**Computed band gap, elastic constant C11 and shear modulus of crystals that contain lead**

The table below covers 7 crystals that contain lead. Its columns give the band gap, elastic constant C11 and shear modulus. None of these values was measured. They come from RPBE calculations in SIESTA 5.4.2.

```json
[
  {"crystal": "YPbPS (P4/mmm)", "band gap (eV)": 0.00, "C11 (GPa)": 124, "shear modulus (GPa)": 40},
  {"crystal": "CdPb2S3 (P-3m1)", "band gap (eV)": 1.01, "C11 (GPa)": 81, "shear modulus (GPa)": 23},
  {"crystal": "Ge2SnPb (P-4m2)", "band gap (eV)": 0.00, "C11 (GPa)": 67, "shear modulus (GPa)": 22},
  {"crystal": "CdPb2Se3 (P-3m1)", "band gap (eV)": 0.75, "C11 (GPa)": 67, "shear modulus (GPa)": 19},
  {"crystal": "CdPb2Te3 (P-3m1)", "band gap (eV)": 0.33, "C11 (GPa)": 61, "shear modulus (GPa)": 18},
  {"crystal": "RbPb2PBr2 (P-6m2)", "band gap (eV)": 0.39, "C11 (GPa)": 35, "shear modulus (GPa)": 12},
  {"crystal": "MgPb3 (P-6m2)", "band gap (eV)": 0.00, "C11 (GPa)": 43, "shear modulus (GPa)": 7}
]
```

The highest shear modulus belongs to YPbPS (40 GPa). The lowest shear modulus belongs to MgPb3 (7 GPa). Crystals with a higher elastic constant C11 tend to have a higher shear modulus as well. Take MgPb3 and RbPb2PBr2. The elastic constant C11 of MgPb3 is higher, 43 GPa against 35 GPa. But its shear modulus is lower, 7 GPa against 12 GPa.